This table gives calculated density and volume per atom for 10 crystals of space group P4/mmm. The calculations used PBE and were run in the unnamed plane-wave code. No calculation was needed for the mean atomic mass. It is fixed by each formula.

| crystal | mean atomic mass (u) | density (g/cm³) | volume per atom (Å³) |
|---|---|---|---|
| AlBN | 17 | 2.41 | 11.9 |
| CaScB2 | 27 | 2.97 | 14.9 |
| AlSi2N | 24 | 2.99 | 13.5 |
| SrTiC | 49 | 4.54 | 18.0 |
| GaBiSe4 | 99 | 5.41 | 30.4 |
| CsYPt2Se4 | 116 | 6.87 | 28.0 |
| GeSn5 | 111 | 6.98 | 26.4 |
| Hf4Cl3 | 117 | 6.98 | 27.9 |
| Ga5Mo | 74 | 7.46 | 16.5 |
| Ni5Cu | 60 | 8.94 | 11.0 |

The range of density runs from 2.41 g/cm³ for AlBN up to 8.94 g/cm³ for Ni5Cu. Ordering the crystals by rising density puts them roughly in order of rising mean atomic mass too. Ni5Cu and CsYPt2Se4 go against this. Ni5Cu has the higher density (8.94 g/cm³ against 6.87 g/cm³), yet its mean atomic mass is lower (60 u against 116 u). CsYPt2Se4 has heavier atoms than Ni5Cu, yet it is less dense. Its atoms just take up more space: 28.0 Å³ each for CsYPt2Se4, 11.0 Å³ for Ni5Cu.